Crystals that contain sulfur: calculated effective electron mass, minimum direct gap and volume per atom

We calculated the effective electron mass, minimum direct gap and volume per atom of 9 crystals that contain sulfur with PBEsol as implemented in Quantum ESPRESSO, and the table that follows reports the values obtained.

| crystal | structure | electron mass (mₑ) | minimum direct gap (eV) | volume per atom (Å³) |
|---|---|---|---|---|
| CsS3F | R3m | 4.1 | 1.71 | 34.6 |
| Ca4Te3S | Pm-3m | 0.3 | 1.46 | 29.1 |
| K3SF | Pm-3m | 0.3 | 2.47 | 24.8 |
| WS3 | P4/ncc | 0.4 | 0.94 | 24.0 |
| RbLiS | P4/nmm | 0.3 | 2.94 | 22.8 |
| Zn5Cd2S7 | R3m | 0.2 | 1.39 | 20.7 |
| MgS | rock salt | 0.3 | 3.70 | 17.4 |
| BeS | zinc blende | 0.4 | 5.54 | 14.2 |
| Li2SO4 | Cmcm | 0.7 | 6.55 | 9.7 |

The volume per atom and the minimum direct gap broadly move in opposite directions, so that crystals whose volume per atom is larger usually have a smaller minimum direct gap. One pair that departs from this trend is CsS3F and WS3. Although the volume per atom of CsS3F is larger (34.6 Å³ compared with 24.0 Å³), its minimum direct gap of 1.71 eV is larger than the 0.94 eV found for WS3.

Another exception is found when K3SF is compared with Zn5Cd2S7. With 24.8 Å³ against 20.7 Å³, K3SF has the larger volume per atom of the two, yet its minimum direct gap is larger, namely 2.47 eV as opposed to 1.39 eV for Zn5Cd2S7. Of all the crystals listed, CsS3F shows the largest volume per atom (34.6 Å³) and Li2SO4 the smallest (9.7 Å³).